Band gap and density of crystals of space group Cmce

The table lists the band gap and density of 6 crystals of space group Cmce, calculated with PBEsol in the unnamed code. Unlike the other quantities, the mean atomic mass is obtained from the formula rather than from the calculations.

| crystal | band gap (eV) | density (g/cm³) | mean atomic mass (u) |
|---|---|---|---|
| Ru | 0.0 | 11.76 | 101.07 |
| Mn | 0.0 | 8.36 | 54.94 |
| Br | 1.2 | 4.30 | 79.90 |
| Cl | 2.0 | 2.19 | 35.45 |
| Rb | 0.0 | 1.60 | 85.47 |
| N | 7.7 | 0.79 | 14.01 |

In most cases, the band gap is smaller where the mean atomic mass is higher. Br and Mn depart from this tendency. Br has the higher mean atomic mass (79.90 u against 54.94 u), yet its band gap (1.2 eV) is larger than that of Mn (0.0 eV).